## Lattice parameter c and band gap of crystals of space group R32 that contain oxygen

Calculated lattice parameter c and band gap for 11 crystals of space group R32 that contain oxygen (revPBE, SIESTA 5.4.2).

| crystal | c (Å) | band gap (eV) |
|---|---|---|
| FeNiO3 | 13.65 | 0.00 |
| VFeO3 | 13.86 | 0.00 |
| CrFeO3 | 13.72 | 0.51 |
| PbTiO3 | 14.57 | 0.67 |
| SiPbO3 | 13.51 | 0.95 |
| GaInO3 | 14.24 | 1.16 |
| SnPbO3 | 15.21 | 1.23 |
| ScGaO3 | 14.18 | 3.50 |
| AlGaO3 | 13.41 | 3.51 |
| ScAlO3 | 13.73 | 4.32 |
| LaYAl2O6 | 13.08 | 4.48 |

In this table the band gap and the lattice parameter c show no clear relation. Averaged over the 3 crystals that contain aluminium, the lattice parameter c is 13.41 Å. The remaining crystals average 14.12 Å.